Computed values of formation energy, density and volume per atom for crystals of space group P-6m2

For this report I calculated the formation energy, density and volume per atom of 13 crystals of space group P-6m2 with MACE-MPA-0, using MACE, and the results are collected in the table.

| crystal | formation energy (eV/atom) | density (g/cm³) | volume per atom (Å³) |
|---|---|---|---|
| Pt7Si4 | -0.44 | 14.0 | 16.0 |
| CuAu2Sn3 | -0.13 | 10.1 | 22.4 |
| Co6NiAg | 0.21 | 9.1 | 11.8 |
| Cr2WP3 | -0.44 | 8.2 | 12.8 |
| NbAg2AuO4 | -0.91 | 8.0 | 14.8 |
| TiMo3C4 | -0.11 | 7.6 | 10.4 |
| Cd2SeS | -0.45 | 6.2 | 22.3 |
| Ti4GaSn | -0.36 | 6.1 | 17.3 |
| Ce2NiSi3 | -0.73 | 6.0 | 19.4 |
| Na2NbAuO4 | -1.57 | 5.3 | 15.7 |
| SrLa3As3S | -1.45 | 4.7 | 33.7 |
| Y2Te2S | -1.50 | 4.4 | 34.8 |
| ZnAl2GeO6 | -2.11 | 4.4 | 11.0 |

When I compared the formation energy with the density, a higher formation energy was most of the time linked to a higher density. I noticed at least one case that does not fit. With -0.11 eV/atom, the formation energy of TiMo3C4 is higher than the -0.44 eV/atom of Pt7Si4, but the density of TiMo3C4 is lower, at 7.6 g/cm³ against 14.0 g/cm³. I found the highest formation energy for Co6NiAg, at 0.21 eV/atom, while the lowest belongs to ZnAl2GeO6, at -2.11 eV/atom.